The table lists the lattice parameter b and net spin moment per atom of 10 crystals of space group Pc, which I calculated with PBEsol in VASP 6.6.1.

```
crystal    b (Å)  net moment per atom (μB)
Fe3CoB4    4.108                       0.5
ZrVO4      4.854                       0.2
CoNiRhRu   5.239                       0.6
ZrVSe4     6.325                       0.2
ZrVS4      6.145                       0.2
TiNbO4     5.050                       0.1
NbVO4      4.699                       0.3
HfVSe4     6.252                       0.2
TiVO4      4.561                       0.2
CoNi2PdPt  5.248                       0.7
```

In this table I see no clear relation between the net spin moment per atom and the lattice parameter b. Averaged over the 3 crystals that contain cobalt, the net spin moment per atom is 0.6 μB, against 0.2 μB for the rest.